### Band gap, ionisation energy and electron affinity of films with (001) faces

The band gap, ionisation energy and electron affinity of 12 films with (001) faces follow. They were calculated with the unnamed plane-wave code, using HSE06. The crystal structures were relaxed beforehand with a different method, PBE.

| crystal | crystal structure | film | band gap (eV) | ionisation energy (eV) | electron affinity (eV) |
|---|---|---|---|---|---|
| Zr3HfO8(001) | Immm | 10.4 Å | 4.2 | 7.97 | 3.775 |
| Mg3Zn2O5(001) | Immm | 15.1 Å | 2.7 | 6.51 | 3.766 |
| Si(001) | Ia-3 | 6.7 Å, H-capped | 1.3 | 4.73 | 3.399 |
| In2WO6(001) | P4_2/mnm | 14.5 Å | 2.7 | 5.60 | 2.948 |
| CO2(001) | P4_12_12 | 9.9 Å | 7.7 | 10.57 | 2.896 |
| Mg2ZnO3(001) | Immm | 9.1 Å | 2.8 | 5.28 | 2.500 |
| Rb3B3H8Cl4(001) | – | 10 Å, Cl at the surface | 2.4 | 4.63 | 2.217 |
| SrCaSi(001) | Pnma | 9.1 Å | 0.6 | 2.64 | 2.049 |
| RbBiO2(001) | C2/c | 7.6 Å | 3.1 | 5.05 | 1.960 |
| Rb3B3H8F4(001) | – | 10 Å, F at the surface | 6.7 | 7.43 | 0.760 |
| RbBH4(001) | – | 10 Å, H at the surface | 6.7 | 7.43 | 0.708 |
| RbF(001) | rock salt | 5.7 Å | 6.4 | 7.01 | 0.637 |

Of all entries, CO2(001) has the largest band gap: 7.7 eV. At the other end is SrCaSi(001), with 0.6 eV. The band gap and the ionisation energy tend to rise together. A larger band gap usually comes with a higher ionisation energy. An exception: RbBiO2(001) has a larger band gap than Mg3Zn2O5(001) (3.1 eV against 2.7 eV). Its ionisation energy is lower all the same (5.05 eV against 6.51 eV).